# On the maximum shift of a host atom, gap between filled and empty levels and defect formation energy of point defects in crystals that contain titanium

Calculations with r2SCAN+rVV10 in the unnamed code yield the maximum shift of a host atom, gap between filled and empty levels and defect formation energy of 13 point defects in crystals that contain titanium, which the table collects.

\begin{tabular}{lrrrrr}
\hline
crystal & crystal structure & defect & max. shift of a host atom (Å) & gap between filled and empty levels (eV) & defect formation energy (eV) \\
\hline
ZrTiPb2O6 & P4mm & O vacancy (next to 1 Ti), cell of 29 atoms & 0.7 & 0.91 & 5.1 \\
Ti2SnPb3O9 & Cm & O vacancy (site 2 of 6), cell of 44 atoms & 0.5 & 2.23 & 3.7 \\
TiO2 & Fd-3m & O vacancy, cell of 23 atoms & 0.2 & 1.00 & 6.3 \\
Ti3O & P-31c & Ti vacancy, cell of 47 atoms & 0.1 & 0.00 & 3.1 \\
CaTi2PbO6 & P4mm & Ca-on-Ti antisite (site 2 of 2), cell of 40 atoms & 0.3 & 0.00 & 7.4 \\
TiCoSb & half-Heusler & Ti vacancy, cell of 23 atoms & 0.0 & 0.00 & 3.9 \\
Zr2TiSnN4Cl4 & Fmm2 & Zr interstitial, cell of 37 atoms & 1.0 & 0.80 & -1.0 \\
HfTiPb2O6 & P4mm & O interstitial, cell of 31 atoms & 0.7 & 3.11 & 1.2 \\
PbTiO3 & P4mm & Pb-on-Ti antisite, +2\% biaxial strain in the (001) plane, cell of 40 atoms & 0.2 & 2.23 & 7.8 \\
BaTi2PbO6 & Imm2 & Ti vacancy, cell of 29 atoms & 0.8 & 0.92 & 13.7 \\
ZrTi2Pb3O9 & Cm & Zr-on-Pb antisite (5-fold site), cell of 30 atoms & 0.6 & 0.00 & -2.1 \\
Ba2HfTiO6 & Fm-3m & Hf-on-Ti antisite, cell of 40 atoms & 0.1 & 3.01 & -0.9 \\
Zr2HfTiO8 & C222 & Hf-on-Zr antisite, cell of 36 atoms & 0.0 & 3.46 & -0.2 \\
\hline
\end{tabular}

Averaged over the 3 crystals that contain hafnium, the gap between filled and empty levels is 3.19 eV. Over the remaining crystals it is 0.81 eV. Between gap between filled and empty levels and maximum shift of a host atom, the values in the table reveal no clear connection.